**Computed maximum shift of a host atom, defect formation energy and outward shift of the neighbours for point defects in crystals that contain indium**

For 16 point defects in crystals that contain indium we calculated the maximum shift of a host atom, defect formation energy and outward shift of the neighbours with SevenNet-0, using SevenNet 0.13.0. The results are collected in the table below.

| crystal | crystal structure | defect | max. shift of a host atom (Å) | defect formation energy (eV) | mean outward shift of neighbours (Å) |
|---|---|---|---|---|---|
| ScAl2InO6 | R3 | Al-on-Sc antisite, cell of 40 atoms | 0.19 | 1.7 | −0.1 |
| In5Sb2AsP2 | R3m | Sb-on-In antisite (next to 3 P and 1 Sb), cell of 30 atoms | 0.09 | 0.8 | 0.1 |
| Al3Ga2InN6 | P3m1 | Al vacancy (site 3 of 3), cell of 35 atoms | 0.41 | 8.5 | 0.3 |
| In2SbAs | P3m1 | In-on-As antisite, cell of 36 atoms | 0.12 | 1.0 | 0.1 |
| In3Sb2As | P3m1 | In vacancy (next to 3 As and 1 Sb), cell of 23 atoms | 0.33 | 1.8 | −0.2 |
| Ga2InAs3 | Pm | As-on-Ga antisite (site 1 of 4), cell of 24 atoms | 0.08 | 1.2 | 0.0 |
| Ga2In2As3P | R3m | In vacancy (next to 3 As and 1 P), cell of 31 atoms | 0.41 | 1.9 | −0.4 |
| Sc2AlInO6 | R3 | Al-on-In antisite, cell of 40 atoms | 0.26 | −3.2 | −0.2 |
| In2AsP | R3m | P-on-In antisite (next to 3 As and 1 P), cell of 28 atoms | 0.25 | 1.0 | −0.2 |
| GaInB2N4 | I-4 | B vacancy (site 2 of 2), cell of 31 atoms | 0.30 | 6.8 | 0.3 |
| AlGaInSb3 | P3m1 | In-on-Al antisite, cell of 24 atoms | 0.14 | 0.2 | 0.1 |
| In6Sb2AsP3 | P3m1 | Sb-on-In antisite (site 6 of 6), cell of 36 atoms | 0.10 | 0.9 | 0.1 |
| AlIn4P5 | Cm | In vacancy (site 4 of 4), cell of 29 atoms | 0.43 | 2.6 | −0.4 |
| AlInO3 | R32 | O vacancy (next to 2 Al and 2 In), cell of 39 atoms | 0.41 | 3.4 | −0.1 |
| AlIn2Sb3 | P3m1 | In vacancy (site 1 of 4), cell of 35 atoms | 0.36 | 1.2 | −0.4 |
| In4SbAs2P | P3m1 | In vacancy (next to 3 As and 1 Sb), cell of 31 atoms | 0.28 | 1.5 | −0.2 |

The maximum shift of a host atom and the defect formation energy broadly increase together across the table. The Al-on-In antisite in Sc2AlInO6 and the As-on-Ga antisite in Ga2InAs3 depart from this pattern: with 0.26 Å against 0.08 Å, the Al-on-In antisite in Sc2AlInO6 has the larger maximum shift of a host atom, yet its defect formation energy of −3.2 eV is lower than the 1.2 eV found for the As-on-Ga antisite in Ga2InAs3. In each case the defect carries no charge, and the energy is referenced to exchange of atoms with the pure elements.